# Calculated change in volume per atom and distance to the site's neighbours of point defects in crystals that contain mercury

For 11 point defects in crystals that contain mercury we tabulate the change in volume per atom and distance to the site's neighbours. These are computed results, obtained with LDA using VASP.

```
crystal,crystal structure,defect,change in volume (%),mean distance to neighbours (Å)
Hg3Te2Se,P3m1,"Bi-doped, cell of 24 atoms",1.8,2.785
Ti3Hg,Cu3Au type,"Zn-doped, cell of 32 atoms",-1.1,2.783
ZnHgS2,P3m1,4.17% Sb,1.3,2.567
HgZnTe2,R3m,"In-doped, cell of 28 atoms",2.4,2.834
Hg4TeSe2S,Amm2,6.25% Cu,-2.5,2.405
Hg2TeS,R3m,"Li-doped, cell of 28 atoms",-2.0,2.568
LiHg3,P6_3/mmc,"Zn-doped, cell of 24 atoms",0.7,3.021
ZnHgTeSe,R3m,25% Au,-2.6,2.617
CdHg2Te3,C222,"Zn-doped, cell of 24 atoms",-1.8,2.632
ZnHg3Te4,P-4m2,8.33% Cu,-2.6,2.519
HgCdTe2,P3m1,"Ga-doped, cell of 36 atoms",-0.3,2.673
```

There is a tendency, rather than a strict rule, for a larger change in volume per atom to accompany a larger distance to the site's neighbours. The trend does not hold for ZnHgS2 with 4.17% Sb and Zn-doped Ti3Hg. Although the change in volume per atom of ZnHgS2 with 4.17% Sb is larger (1.3 % against -1.1 %), its distance to the site's neighbours of 2.567 Å is smaller than the 2.783 Å of Zn-doped Ti3Hg. Compare also Bi-doped Hg3Te2Se with Zn-doped LiHg3. Of the two, Bi-doped Hg3Te2Se has the larger change in volume per atom, 1.8 % as opposed to 0.7 %, and yet the smaller distance to the site's neighbours, 2.785 Å as opposed to 3.021 Å.